Table of work function and density of states near the Fermi level: films with (100) faces

Below are the work function and density of states near the Fermi level for 13 films with (100) faces. All values are my own calculations, done with vdW-DF-C09 in SIESTA. I did not relax the structures with the method used for these numbers. They were relaxed with PBEsol first.

| crystal | crystal structure | film | work function (eV) | DOS within 0.2 eV of the Fermi level (states/eV per atom) |
|---|---|---|---|---|
| TaNb(100) | P2_1/m | 5.6 Å | 3.50 | 1.24 |
| NiCu(100) | C2/m | 8.1 Å | 5.18 | 1.17 |
| LaFeSi(100) | P4/nmm | 6.1 Å | 2.40 | 1.02 |
| TaWSi4(100) | Cmmm | 4.6 Å | 4.42 | 0.80 |
| Cu3Se2(100) | P-42_1m | 12.5 Å | 5.55 | 0.69 |
| Ti3Ir3Se2O10(100) | – | 10 Å, Se at the surface | 5.93 | 0.63 |
| Al4CuRu(100) | I422 | 8.9 Å | 4.21 | 0.56 |
| TiSi2(100) | Fddd | 9.5 Å | 3.80 | 0.55 |
| TaCrO4(100) | Cmmm | 6.5 Å | 5.05 | 0.46 |
| TaNb3V2C6(100) | C2/m | 9.2 Å | 4.14 | 0.45 |
| NiSi(100) | Pmmn | 7.4 Å | 4.77 | 0.45 |
| Ag3Sn(100) | Pmmn | 9.5 Å | 4.46 | 0.27 |
| Pt2SiGe(100) | Pmma | 4.9 Å | 4.86 | 0.17 |

Set side by side, the densities of states near the Fermi level and work functions of these crystals show no clear pattern.